## Computed minimum direct gap and ionisation energy of films with (10-10) faces

For 12 films with (10-10) faces, the table gives the minimum direct gap and ionisation energy. The values come from calculations with HSE06, carried out in VASP. Before these calculations, the structures were relaxed with r2SCAN.

```
crystal           crystal structure    film  minimum direct gap (eV)  ionisation energy (eV)
KSnAs(10-10)                 P6_3mc   7.1 Å                      1.1                   3.393
MgPb3S4(10-10)                 R-3m   3.5 Å                      1.1                   4.853
InSb(10-10)                wurtzite  11.9 Å                      1.1                   4.892
GaSb(10-10)                wurtzite   7.5 Å                      1.3                   4.935
AlInCu2O4(10-10)              P-3m1  13.3 Å                      2.2                   5.630
AlAs(10-10)                wurtzite   6.9 Å                      2.5                   5.855
ZnHgS2(10-10)                P6_3mc   6.8 Å                      1.9                   6.101
MgTe(10-10)               NiAs type  14.5 Å                      2.2                   6.121
CdSe(10-10)                wurtzite  11.4 Å                      2.0                   6.250
Al5GaN6(10-10)                 P31m  14.1 Å                      4.2                   6.640
ScAl2GaO6(10-10)              P-3m1   8.2 Å                      4.1                   7.218
Li2SnF6(10-10)                P-31m  17.5 Å                      7.8                  10.581
```

Where the ionisation energy is higher, the minimum direct gap is usually larger too. The tendency does not hold for CdSe(10-10) and AlAs(10-10). Although the ionisation energy is higher for CdSe(10-10), at 6.250 eV compared with 5.855 eV, its minimum direct gap of 2.0 eV is smaller than the 2.5 eV of AlAs(10-10). The ionisation energy ranges from 3.393 eV for KSnAs(10-10) to 10.581 eV for Li2SnF6(10-10).